Calculated mean nearest-neighbour distance, Debye temperature, elastic constant C13 and density across crystals of three elements

The mean nearest-neighbour distance, Debye temperature, elastic constant C13 and density of 10 crystals of three elements fill the table below. None of these numbers is measured. Tblite computes them all with GFN1-xTB.

```
crystal    structure  mean nearest-neighbour distance (Å)  elastic Debye temperature (K)  C13 (GPa)  density (g/cm³)
Al2AsP         P-4m2                                 2.39                            393       54.1            3.094
B2PN           I-42d                                 1.72                           1280      138.8            3.186
TiSi4C5        I-4m2                                 1.92                            792      135.0            3.237
AlGa2P3         P3m1                                 2.42                            402       37.3            3.246
Si3Ge3Sn2       P3m1                                 2.50                            230       43.9            4.460
In5AsP4          R3m                                 2.59                            243       44.2            4.778
Ti3SeS2        P-6m2                                 2.56                            374       73.1            4.817
In3As2P       P6_3mc                                 2.60                            196       39.7            5.282
Ga3InAs4        P3m1                                 2.49                            251       33.8            5.315
Co3RhSi4          R3                                 2.40                            454      138.4            6.669
```

Crystals with a higher Debye temperature mostly have a higher elastic constant C13 as well. Compare AlGa2P3 with In5AsP4. The Debye temperature is higher for AlGa2P3, 402 K against 243 K, and still the elastic constant C13 of AlGa2P3 is lower: 37.3 GPa against 44.2 GPa. B2PN has the highest elastic constant C13 in the table, 138.8 GPa, while Ga3InAs4 has the lowest, 33.8 GPa.